The table below lists the mean nearest-neighbour distance and effective hole mass of 9 crystals that contain selenium, all calculated with GFN1-xTB in tblite 0.8.0.

```
crystal     structure  mean nearest-neighbour distance (Å)  hole mass (mₑ)
Mo4Se5S3           Cm                               2.5101           1.269
W2Mo2Se3S5         Pm                               2.4475           0.996
W2Mo2Se5S3       P3m1                               2.4927           0.839
W4Se7S             Cm                               2.4936           0.791
W3MoSe6S2          Pm                               2.4912           0.776
W3MoSe4S4          Pm                               2.4554           0.764
W3MoSeS7         P3m1                               2.4334           0.762
W2Se3S         Pmn2_1                               2.4685           0.734
W4SeS7             Pm                               2.4239           0.677
```

Crystals with a larger effective hole mass tend to have a larger mean nearest-neighbour distance as well. Not every pair follows the trend. Compare W2Mo2Se3S5 and W3MoSe6S2: the effective hole mass is 0.996 mₑ for W2Mo2Se3S5 and 0.776 mₑ for W3MoSe6S2, while the mean nearest-neighbour distance is 2.4475 Å and 2.4912 Å, so here the mean nearest-neighbour distance is smaller for the crystal whose effective hole mass is larger. Of all the crystals here, Mo4Se5S3 has the largest effective hole mass (1.269 mₑ), while W4SeS7 has the smallest (0.677 mₑ).